**Calculated mean nearest-neighbour distance, elastic constant C44 and elastic constant C33 of crystals of the NiAs type**

The mean nearest-neighbour distance, elastic constant C44 and elastic constant C33 of 14 crystals of the NiAs type were calculated with PBEsol, using the unnamed code, and are collected in the table.

| crystal | mean nearest-neighbour distance (Å) | C44 (GPa) | C33 (GPa) |
|---|---|---|---|
| AlRu | 2.549 | 123 | 365.3 |
| ZrC | 2.334 | 178 | 347.8 |
| ZrSe | 2.724 | 147 | 261.9 |
| PtSb | 2.751 | 30 | 260.6 |
| IrPb | 2.766 | 85 | 245.3 |
| TiAl | 2.832 | 80 | 231.7 |
| ZrTe | 2.898 | 124 | 210.1 |
| AlAg | 2.769 | 34 | 204.4 |
| BaO | 2.711 | 25 | 171.8 |
| PdPb | 2.782 | 44 | 163.5 |
| AuBi | 2.872 | 28 | 160.8 |
| SiPb | 2.912 | 34 | 95.2 |
| LaI | 3.268 | 57 | 92.9 |
| AlI | 3.212 | 16 | 51.9 |

On the whole, the mean nearest-neighbour distance is smaller where the elastic constant C33 is higher. The tendency does not hold for IrPb and BaO. Although IrPb has the higher elastic constant C33 of the two (245.3 GPa, 171.8 GPa), its mean nearest-neighbour distance of 2.766 Å is larger than the 2.711 Å of BaO. At 3.268 Å, the mean nearest-neighbour distance of LaI is the largest in the table. That of ZrC, 2.334 Å, is the smallest.